## Computed values of change in volume per atom and distance to the site's neighbours, point defects in crystals that contain molybdenum

We ran BEEF-vdW calculations in VASP 6.6.1 for 6 point defects in crystals that contain molybdenum. The table gives the resulting change in volume per atom and distance to the site's neighbours for each of them.

```
crystal   crystal structure                      defect  change in volume (%)  mean distance to neighbours (Å)
Mo2C                   Pbcn                    12.5% Si                   4.1                            2.342
MoN                P6_3/mmc  Pb-doped, cell of 32 atoms                   3.9                            2.422
MoB2                 P6/mmm                    12.5% Nb                   0.6                            2.428
Mo                      bcc  Na-doped, cell of 32 atoms                   0.3                            2.806
Mo3B2                P4/mbm  Cr-doped, cell of 30 atoms                  -1.2                            2.595
TiNb2Mo3             P4/mmm  Cr-doped, cell of 24 atoms                  -1.5                            2.725
```

Looking at the distance to the site's neighbours column, the values range from 2.342 Å for Mo2C with 12.5% Si up to 2.806 Å for Na-doped Mo. In most cases, the crystal with the larger distance to the site's neighbours has the smaller change in volume per atom.

This does not hold for Na-doped Mo and Cr-doped Mo3B2. The distance to the site's neighbours of Na-doped Mo is larger (2.806 Å against 2.595 Å), but its change in volume per atom of 0.3 % is larger than the -1.2 % of Cr-doped Mo3B2. Pb-doped MoN and MoB2 with 12.5% Nb have nearly the same distance to the site's neighbours (2.422 Å and 2.428 Å), but clearly different values of the change in volume per atom: 3.9 % and 0.6 %.